Below you will find phonon-limited resistivity at 300 K and shear modulus of 11 crystals of space group Pm-3m that contain nitrogen. The numbers come from PBEsol calculations run in the unnamed plane-wave code.

```
crystal   resistivity from phonons at 300 K (μΩ cm)  shear modulus (GPa)
ZrHf3N4                                          11               164.92
MgHf3N4                                          13               190.62
HfTi3CN3                                         15               204.20
Ti4BN3                                           23               187.44
La3AlN                                           33                45.08
La3InN                                           34                45.36
HfNb3CN3                                         34               169.67
La3ScN                                           40                34.49
La3YN                                            46                31.81
Ti3CdN                                           54                88.83
Ca3GeN                                           69                40.64
```

Sorting by shear modulus mostly sorts by phonon-limited resistivity at 300 K in reverse: crystals with a higher shear modulus generally show a lower phonon-limited resistivity at 300 K. HfTi3CN3 and ZrHf3N4 are a case where it does not hold. HfTi3CN3 has 204.20 GPa for shear modulus and ZrHf3N4 has 164.92 GPa, yet the phonon-limited resistivity at 300 K of HfTi3CN3 is higher, at 15 μΩ cm against 11 μΩ cm.

Ti3CdN and La3AlN do not follow the trend either. The shear modulus of Ti3CdN is higher (88.83 GPa versus 45.08 GPa), while its phonon-limited resistivity at 300 K is higher (54 μΩ cm versus 33 μΩ cm for La3AlN). Of all the crystals listed, HfTi3CN3 has the highest shear modulus (204.20 GPa) and La3YN the lowest (31.81 GPa).